Calculated mean nearest-neighbour distance, minimum optical phonon frequency and net spin moment per atom of crystals that contain chromium

Please find below the mean nearest-neighbour distance, minimum optical phonon frequency and net spin moment per atom of 7 crystals that contain chromium, which I calculated with r2SCAN in the unnamed code.

```
crystal   structure  mean nearest-neighbour distance (Å)  min. optical phonon at Γ (cm⁻¹)  net moment per atom (μB)
Cr2CdS4      spinel                                2.435                               96                     0.857
Na3CrF6       P-31c                                2.016                               70                     0.300
Na3CrCl6      P-31c                                2.486                               43                     0.300
Na3CrBr6      P-31c                                2.652                               27                     0.300
Na3CrI6       P-31c                                2.896                               20                     0.300
CrBiO3          R3c                                2.048                               78                     0.000
Cr2S3           R-3                                2.391                              160                     0.000
```

The highest minimum optical phonon frequency belongs to Cr2S3 (160 cm⁻¹), and the lowest minimum optical phonon frequency to Na3CrI6 (20 cm⁻¹). The mean nearest-neighbour distance and the minimum optical phonon frequency tend to move in opposite directions: crystals with a larger mean nearest-neighbour distance mostly show a lower minimum optical phonon frequency. This does not hold for Cr2CdS4 and Na3CrF6. The mean nearest-neighbour distance of Cr2CdS4 is larger, at 2.435 Å against 2.016 Å, but its minimum optical phonon frequency is higher, at 96 cm⁻¹ against 70 cm⁻¹. Taking separately the 4 crystals that contain sodium, I find a mean minimum optical phonon frequency of 40 cm⁻¹, compared with 111 cm⁻¹ for the other crystals.